# Results for crystals that contain fluorine: minimum direct gap and formation energy

Listed below are 9 crystals that contain fluorine together with their minimum direct gap and formation energy, as calculated with PBEsol using GPAW 26.7.0. The mean atomic mass in the table is not a calculated result but follows directly from the chemical formula.

```
crystal    structure  minimum direct gap (eV)  formation energy (eV/atom)  mean atomic mass (u)
Mg3ZnF8         Pmmm                      5.4                       -3.21                  24.2
RbKAs2F12        P-1                      5.3                       -2.43                  31.4
K2MgCl2F2     I4/mmm                      5.3                       -2.45                  30.2
Na3YF6         Fm-3m                      5.3                       -3.13                  27.2
CsNaF2        P4/mmm                      4.2                       -2.45                  48.5
CsTlF2        P4/mmm                      3.3                       -2.10                  93.8
ZnCd2F6         Immm                      3.2                       -2.14                  44.9
NaBeAgF4        P6_3                      2.4                       -2.34                  30.8
InSbOF5         C2/m                      1.1                       -2.11                  43.4
```

The table shows a tendency for the formation energy to be lower in crystals whose minimum direct gap is larger. The trend does not hold for CsTlF2 and NaBeAgF4. Although the minimum direct gap of CsTlF2 is larger, at 3.3 eV compared with 2.4 eV, its formation energy is higher: -2.10 eV/atom against -2.34 eV/atom. With a minimum direct gap of 5.4 eV for Mg3ZnF8 and 5.3 eV for K2MgCl2F2, the two crystals are almost equal in this respect. Their formation energy, however, is -3.21 eV/atom and -2.45 eV/atom. The minimum direct gap ranges from 1.1 eV for InSbOF5 to 5.4 eV for Mg3ZnF8.